We compute the volume per atom and density of 13 crystals of space group P6/mmm with PET-OMAD-S, using UPET 0.3.1, and collect the results in the table. We derive the mean atomic mass from the formula, not from the calculations.

| crystal | volume per atom (Å³) | density (g/cm³) | mean atomic mass (u) |
|---|---|---|---|
| MoO3 | 14.916 | 4.0 | 35.99 |
| Hf | 21.451 | 13.8 | 178.49 |
| BaHfIr6Si4 | 16.192 | 13.5 | 131.79 |
| SrAg5 | 20.817 | 8.3 | 104.50 |
| SrCu5 | 15.303 | 7.3 | 67.56 |
| KAs4ClO6 | 18.041 | 3.6 | 39.19 |
| ZrAl2 | 17.732 | 4.5 | 48.40 |
| YV6Sn6 | 17.965 | 7.9 | 85.14 |
| LaGe2 | 23.367 | 6.7 | 94.72 |
| TiB2 | 8.374 | 4.6 | 23.16 |
| In | 26.181 | 7.3 | 114.82 |
| SrAu5 | 20.630 | 14.4 | 178.75 |
| ZrP2 | 15.912 | 5.3 | 51.06 |

The volume per atom reaches its maximum for In (26.181 Å³) and its minimum for TiB2 (8.374 Å³). Where the mean atomic mass is higher, the volume per atom is usually larger too. One exception involves BaHfIr6Si4 and KAs4ClO6. The mean atomic mass of BaHfIr6Si4 is higher (131.79 u against 39.19 u), but its volume per atom is smaller (16.192 Å³ against 18.041 Å³). Going down the group in SrCu5 15.303 Å³, SrAg5 20.817 Å³, SrAu5 20.630 Å³, the volume per atom does not move in one direction only.